Comparing mean nearest-neighbour distance and density across crystals that contain tellurium

For 9 crystals that contain tellurium, we compute the mean nearest-neighbour distance and density with HSE06, using the unnamed plane-wave code, and collect the results in the table below.

```
crystal             mean nearest-neighbour distance (Å)  density (g/cm³)
Pt4GeTe5 (R-3m)                                  2.7616            11.41
HfTe (WC type)                                   2.8889            10.95
Pb2TeSe (Pmmm)                                   3.1261             8.06
Zn2HgTe3 (P1)                                    2.6940             7.10
Cu2HgSiTe4 (I-42m)                               2.5911             6.37
Mg2CdHg2Te5 (Imm2)                               2.8150             5.75
Zn3In3AsP2Te3 (Cm)                               2.4986             5.29
AlGa3GeSb2Te (Cm)                                2.5400             5.05
Al3CuP2Te2 (P-4m2)                               2.4645             4.03
```

Of all the crystals here, Pt4GeTe5 shows the highest density, at 11.41 g/cm³, while Al3CuP2Te2 shows the lowest density, at 4.03 g/cm³. Crystals with a higher density tend to have a larger mean nearest-neighbour distance as well. Pt4GeTe5 does not follow this trend. Its density is higher than that of Pb2TeSe (11.41 g/cm³ against 8.06 g/cm³), but its mean nearest-neighbour distance is smaller (2.7616 Å against 3.1261 Å).